This entry lists 11 crystals that contain aluminium together with their band gaps, which I obtained from r2SCAN+rVV10 calculations in VASP. I used structures relaxed with LDA as input for these calculations. Mean atomic masses follow from the formulas and are given here only for comparison.

```
crystal        structure  band gap (eV)  mean atomic mass (u)
Ti4TaNb2Al9         Pmmm            0.0                 50.07
Ti4TaAl9Mo2         Pmmm            0.0                 50.45
Sc3AlInN5           Imm2            1.2                 34.67
Al3SbAsP            Imm2            1.3                 51.43
AlGa4As3P2           R3m            1.6                 59.26
Al3GaAsP3            R3m            1.6                 39.81
AlGa3P4               Cm            1.7                 45.01
Sc2AlGa3N6          C2/m            2.6                 34.18
AlN          zinc blende            3.9                 20.49
ZnAl2O4           spinel            4.9                 26.19
Sc2AlGaO6             R3            5.1                 28.26
```

Crystals with a higher mean atomic mass mostly have a smaller band gap, though not without exceptions. Compare AlGa4As3P2 with Ti4TaNb2Al9: the first has the higher mean atomic mass (59.26 u against 50.07 u) and still the larger band gap (1.6 eV against 0.0 eV).

Some of these crystals exist only on paper, and calculations like these do not show which of them can be made.